Consider the following 12 crystals of four elements. Their formation energy, mean nearest-neighbour distance and density were calculated using VASP 6.6.1 at the r2SCAN+rVV10 level, and the results are given in the table. The mean atomic mass listed here is fixed by the formula and is not part of the computed data.

| crystal | structure | formation energy (eV/atom) | mean nearest-neighbour distance (Å) | density (g/cm³) | mean atomic mass (u) |
|---|---|---|---|---|---|
| GaB2PN2 | I-4m2 | -0.45 | 1.78 | 4.334 | 25.1 |
| Mo3Ge2Sn3C4 | P3m1 | 0.55 | 2.19 | 7.029 | 69.8 |
| YSc2InN4 | P2/m | -1.63 | 2.29 | 5.808 | 43.7 |
| Co2NiPtGe4 | Pm | -0.26 | 2.36 | 9.966 | 82.8 |
| NbWMoS6 | Cm | -1.08 | 2.41 | 5.659 | 62.8 |
| Ta2WMoP4 | Pmm2 | -0.77 | 2.47 | 10.578 | 95.7 |
| Ga3BiTe2Se4 | Cm | -0.43 | 2.53 | 5.941 | 98.9 |
| Re2Te2SeS | P3m1 | 0.00 | 2.54 | 9.365 | 123.1 |
| Mg3Bi2S2Cl8 | C2/m | -1.42 | 2.58 | 3.830 | 55.9 |
| HfTiTe2Se2 | P3m1 | -1.16 | 2.68 | 6.651 | 106.6 |
| GeBiSb3Se7 | P3m1 | -0.29 | 2.82 | 6.220 | 100.0 |
| GeBiSbTe4 | C2/m | -0.15 | 2.99 | 6.804 | 130.5 |

- The mean nearest-neighbour distance and the mean atomic mass broadly rise together: the crystals with a larger mean nearest-neighbour distance are, for the most part, those with a higher mean atomic mass.
- This does not hold for every pair. Although the mean nearest-neighbour distance of Mg3Bi2S2Cl8 (2.58 Å) is larger than that of Co2NiPtGe4 (2.36 Å), the mean atomic mass of Mg3Bi2S2Cl8 is lower: 55.9 u against 82.8 u.
- Looking down the mean nearest-neighbour distance column, the values run from 1.78 Å for GaB2PN2 up to 2.99 Å for GeBiSbTe4.